For 9 films with (100) faces, the surface energy, work function and density of states near the Fermi level were calculated with PBE using GPAW 26.7.0 and are given below.

| crystal | crystal structure | film | surface energy (J/m²) | work function (eV) | DOS within 0.2 eV of the Fermi level (states/eV per atom) |
|---|---|---|---|---|---|
| Nb3Ga2(100) | P4/mbm | 10.4 Å | 2.47 | 4.213 | 0.8 |
| VPt4Mo(100) | C2/m | 12.6 Å | 2.29 | 5.338 | 1.1 |
| W4BO(100) | I-4m2 | 4.4 Å | 1.85 | 4.184 | 0.6 |
| Rh2SiGe(100) | Pmn2_1 | 8.0 Å | 1.50 | 4.681 | 0.6 |
| AlCu(100) | C2/m | 11.0 Å | 1.48 | 4.088 | 0.3 |
| NiCuAgSn(100) | Pmn2_1 | 8.9 Å | 0.82 | 4.407 | 0.5 |
| BaNi2As2(100) | I4/mmm | 6.2 Å | 0.75 | 3.401 | 0.8 |
| Al2Cd(100) | I4/mmm | 9.1 Å | 0.65 | 3.903 | 0.4 |
| GaBi(100) | P4/nmm | 4.7 Å | 0.33 | 4.077 | 0.3 |

In most cases, the work function is larger where the surface energy is higher. Compared with Rh2SiGe(100), Nb3Ga2(100) has a higher surface energy, 2.47 J/m² against 1.50 J/m², and nevertheless a smaller work function, 4.213 eV against 4.681 eV. W4BO(100) and NiCuAgSn(100) break the trend as well: the surface energy of W4BO(100) is higher (1.85 J/m² against 0.82 J/m²), while its work function is smaller (4.184 eV against 4.407 eV). Nb3Ga2(100) has the highest surface energy in the table at 2.47 J/m², while GaBi(100) has the lowest at 0.33 J/m².